# Young's modulus and mean nearest-neighbour distance of crystals that contain germanium

The Young's modulus and mean nearest-neighbour distance shown below were not measured but calculated, with rVV10 in the unnamed code, for 8 crystals that contain germanium. The mean atomic mass in the table is not a result of the calculations. It follows directly from the chemical formula.

| crystal | structure | Young's modulus (GPa) | mean atomic mass (u) | mean nearest-neighbour distance (Å) |
|---|---|---|---|---|
| ScGe2SbTe5 | P3m1 | 55 | 105.6 | 2.963 |
| GeSb2Te2Se2 | R3m | 55 | 104.2 | 2.934 |
| GeSe | rock salt | 101 | 75.8 | 2.869 |
| InGeTe3 | P-31m | 34 | 114.0 | 2.691 |
| GePbSe2 | Pmc2_1 | 38 | 109.4 | 2.676 |
| GeSnSe2 | Pmc2_1 | 39 | 87.3 | 2.663 |
| GaGeTe3 | P-31m | 31 | 105.0 | 2.659 |
| AlGeTe3 | P-31m | 37 | 96.5 | 2.648 |

- The Young's modulus and the mean nearest-neighbour distance generally go up together here: where the Young's modulus is higher, the mean nearest-neighbour distance is usually larger too.
- We should not expect the rule to hold for every pair. For GeSnSe2 and InGeTe3, the Young's modulus values are 39 GPa and 34 GPa, so GeSnSe2 has the higher one, but the mean nearest-neighbour distance values are 2.663 Å and 2.691 Å, and the mean nearest-neighbour distance of GeSnSe2 is smaller.
- If we sort the table by Young's modulus, GeSe comes out on top with 101 GPa, and GaGeTe3 sits at the bottom with 31 GPa.